**Calculated net spin moments per atom of crystals of three elements**

For 12 crystals of three elements, the net spin moments per atom given here were obtained from PBEsol calculations carried out with GPAW 26.7.0. The calculations start from structures that had already been relaxed with PBE. The column of mean atomic masses is taken from the formulas and does not come from the calculations.

```
crystal    structure  mean atomic mass (u)  net moment per atom (μB)
Fe3Ni3Pt2      P-4m2                 91.72                      1.41
KFe2Se3         Cmcm                 64.62                      0.94
HfMnO3           R-3                 56.29                      0.00
Co2SiGe       Pmn2_1                 54.65                      0.13
AlCo2Cu         P3m1                 52.10                      0.73
LaCrO3          R-3c                 47.78                      0.00
SrMnS3        P6_3mc                 47.75                      0.58
Mn3Co3S8        R-3m                 42.72                      0.43
Mn2NCl          R-3m                 39.83                      1.36
CrNiO2          P3m1                 35.67                      1.12
ZrV3O8         P-4m2                 31.00                      0.25
MnPO4           Cmcm                 24.98                      0.67
```

The net spin moment per atom and the mean atomic mass show no clear relation to each other in this table.